## Table of maximum atomic spin moment, Poisson's ratio, shear modulus and Debye temperature for crystals that contain tungsten

I ran PBEsol calculations in the unnamed code for 11 crystals that contain tungsten and collected their maximum atomic spin moment, Poisson's ratio, shear modulus and Debye temperature in the table below.

| crystal | structure | max. spin moment of an atom (μB) | Poisson's ratio | shear modulus (GPa) | elastic Debye temperature (K) |
|---|---|---|---|---|---|
| Co3W | Cu3Au type | 0.229 | 0.2649 | 170.1 | 527.8 |
| Co2W | cubic Laves | 0.215 | 0.2789 | 164.5 | 495.4 |
| Nb2VWO8 | Cmm2 | 1.227 | 0.3126 | 109.4 | 596.6 |
| Ir3WO8 | Immm | 0.327 | 0.3628 | 87.1 | 419.2 |
| IrWO4 | I4_1md | 0.509 | 0.3670 | 80.5 | 406.6 |
| Lu2WMoO8 | Immm | 0.876 | 0.3219 | 78.2 | 438.4 |
| TiAl10W | P312 | 0.305 | 0.2451 | 70.1 | 524.3 |
| Ti2CoW | P4/mmm | 0.000 | 0.3456 | 68.2 | 362.3 |
| VWO4 | Pmn2_1 | 1.148 | 0.2740 | 54.8 | 403.3 |
| Ti2TaW | F-43m | 0.102 | 0.3749 | 49.7 | 272.8 |
| SrMnWO6 | P312 | 2.517 | 0.3084 | 47.1 | 397.4 |

Within this table, the maximum atomic spin moment does not follow the Debye temperature in either direction. A close match in Debye temperature does not mean a close match in maximum atomic spin moment. VWO4 (403.3 K) and SrMnWO6 (397.4 K) show this, with maximum atomic spin moments of 1.148 μB and 2.517 μB. The maximum atomic spin moment ranges from 0.000 μB for Ti2CoW to 2.517 μB for SrMnWO6. Taking only the 6 crystals that contain oxygen, I get a mean maximum atomic spin moment of 1.101 μB, compared with 0.170 μB for all other entries.